**Point defects in crystals that contain chlorine: calculated distance to the site's neighbours and change in volume per atom**

The table lists the distance to the site's neighbours and change in volume per atom of 9 point defects in crystals that contain chlorine, calculated with PBEsol in Quantum ESPRESSO 7.5.

| crystal | crystal structure | defect | mean distance to neighbours (Å) | change in volume (%) |
|---|---|---|---|---|
| Cs2WCl6 | Fm-3m | Se-doped, cell of 36 atoms | 2.294 | 0.690 |
| K6BrCl5 | C2/m | 20% S | 3.194 | 1.137 |
| Cs2NaLaCl6 | Fm-3m | K-doped, cell of 40 atoms | 2.831 | 3.491 |
| Y2PCl3 | P4/mmm | Te-doped, cell of 24 atoms | 2.954 | 3.096 |
| Cs2LiInCl6 | Fm-3m | 8.33% O | 2.030 | −1.871 |
| GaCuPCl | I2_12_12_1 | 25% Zn | 2.289 | 3.853 |
| YClO | P4/nmm | N-doped, cell of 24 atoms | 2.266 | 0.882 |
| Cs2YAgCl6 | Fm-3m | Cu-doped, cell of 40 atoms | 2.902 | −0.109 |
| Rb2PdCl6 | Fm-3m | K-doped, cell of 36 atoms | 3.447 | −0.805 |

In this table there is no clear relation between the distance to the site's neighbours and the change in volume per atom. With nearly identical distance to the site's neighbours (2.294 Å for Se-doped Cs2WCl6, 2.289 Å for GaCuPCl with 25% Zn), the two crystals still show a clear difference in change in volume per atom: 0.690 % and 3.853 % respectively.